Table of Young's modulus, formation energy and bulk modulus for crystals of four elements

This table gives calculated Young's modulus, formation energy and bulk modulus for 11 crystals of four elements. The method is PET-OMAD-S, and the calculations were done in UPET 0.3.1.

| crystal | Young's modulus (GPa) | formation energy (eV/atom) | bulk modulus (GPa) |
|---|---|---|---|
| TiTaNbC3 (I4mm) | 406.40 | -0.80 | 276 |
| Zr2Hf2CN3 (I4/mmm) | 380.84 | -1.75 | 243 |
| YSc4InN6 (Cm) | 310.16 | -1.65 | 186 |
| HfAlIrRu (F-43m) | 291.52 | -0.93 | 218 |
| Y2Sc3In3N8 (Cmm2) | 265.38 | -1.15 | 177 |
| TiMoSeS (P3m1) | 252.66 | -0.86 | 161 |
| Ag2AsPN4 (I-4) | 150.23 | 0.20 | 162 |
| AlGaBP3 (P3m1) | 136.89 | -0.24 | 97 |
| SrHfCu8Ge2 (Cmmm) | 129.37 | -0.14 | 117 |
| In3Ag3Te5Se (Cm) | 57.40 | -0.20 | 57 |
| ZnPbSeS (R3m) | 53.85 | -0.48 | 66 |

Crystals with a higher formation energy tend to have a lower Young's modulus. Ag2AsPN4 and ZnPbSeS go against this. Although Ag2AsPN4 has the higher formation energy of the two (0.20 eV/atom and -0.48 eV/atom), its Young's modulus of 150.23 GPa is higher than the 53.85 GPa of ZnPbSeS.